### The band gaps of crystals that contain nitrogen, as calculated

For 13 crystals that contain nitrogen, I calculated the band gaps with HSE06 in VASP, and the results are in the table below. The crystal structures were relaxed with PBE before these calculations. As for the mean atomic mass, that is taken from the formula rather than calculated.

```
crystal	band gap (eV)	mean atomic mass (u)
In3SbPN (P3m1)	0.000	85.20
ScGa3In2N6 (Pm)	1.707	47.32
ScAlGaInN4 (Pm)	3.054	39.06
In4AsN3 (P-43m)	0.000	72.03
AlInBN3 (P3m1)	1.965	32.44
MgZrN2 (R-3m)	2.062	35.89
ZrHfN2 (P4/mmm)	0.000	74.43
Ge2N2O (C2/m)	2.011	37.85
Al6P5N (P31m)	2.302	27.56
ScBN2 (Pna2_1)	3.049	20.95
Hf3TiN4 (Pm-3m)	0.000	79.92
Sc2Al3GaN6 (Cm)	2.615	27.05
Al2GaN3 (P6_3mc)	4.341	27.62
```

Taking the 5 crystals that contain aluminium, the mean band gap is 2.855 eV, against 1.104 eV for the rest. Where the band gap is larger, the mean atomic mass tends to be lower. ScAlGaInN4 and AlInBN3 go the other way. The band gap is 3.054 eV for ScAlGaInN4 and 1.965 eV for AlInBN3, so larger for ScAlGaInN4, but the mean atomic mass of ScAlGaInN4 is higher, 39.06 u against 32.44 u.